Results for crystals that contain nitrogen: minimum direct gaps

For 15 crystals that contain nitrogen, the minimum direct gaps were calculated with PBEsol using PySCF, and the results are collected in the table below. Before these calculations, all structures were relaxed using PBE. The mean atomic mass is not a result of the calculations. It follows directly from the chemical formula.

```
crystal,mean atomic mass (u),minimum direct gap (eV)
Y2GaN3 (P3m1),48.3,0.87
AlGaIn2N4 (Pm),47.8,0.60
V3Sb3N8 (Pm),45.0,0.74
InAlN2 (P-6m2),42.5,1.05
YSc2GaN4 (P4/mmm),38.1,0.20
InP2N3 (Cm),36.5,0.52
GaAlN2 (P-4m2),31.2,2.58
GaAlN2 (P3m1),31.2,2.60
ScAlGaN3 (P3m1),30.6,1.95
Al2GaN3 (P3m1),27.6,2.72
AlInB2N4 (P-4m2),27.4,1.73
ScAlN2 (P3m1),25.0,3.15
Si3N4 (Fd-3m),20.0,3.20
AlB3N4 (P-43m),14.4,3.44
BN (wurtzite),12.4,8.15
```

Of the crystals in the table, BN has the largest minimum direct gap (8.15 eV) and YSc2GaN4 the smallest minimum direct gap (0.20 eV). Crystals with a higher mean atomic mass tend to have a smaller minimum direct gap, although the trend is not perfect. Compare Y2GaN3 with YSc2GaN4: Y2GaN3 has the higher mean atomic mass (48.3 u against 38.1 u) but the larger minimum direct gap (0.87 eV against 0.20 eV). Averaged over the 3 crystals that contain boron, the minimum direct gap is 4.44 eV. The remaining crystals average 1.68 eV.